Using UPET 0.3.1 with PET-MAD-S 1.6, I calculated the formation energy and shear modulus of 13 crystals of space group Pmm2 that contain tin, and these are the values.

```
crystal     formation energy (eV/atom)  shear modulus (GPa)
AlCu6Sn                        -0.0778                   51
Zr3Ta3Sn2                      -0.2112                   46
Sn5C3                           0.7887                   46
Si4Ge6SnPb                      0.0805                   38
Cu6SnPb                         0.1049                   34
Si5Ge2Sn5                       0.1237                   32
Ag3Pd3Sn2                      -0.2105                   27
InCuAg5Sn                       0.0262                   24
ZnAg6Sn                         0.0137                   23
GaAg6Sn                         0.0238                   23
GeSnPb2                         0.1653                   17
Ba4AlSn3                       -0.7212                   16
Ag6SnBi                         0.0585                   16
```

Across these crystals, the formation energy shows no clear dependence on the shear modulus. The 5 crystals that contain silver have a mean shear modulus of 23 GPa, the others one of 35 GPa.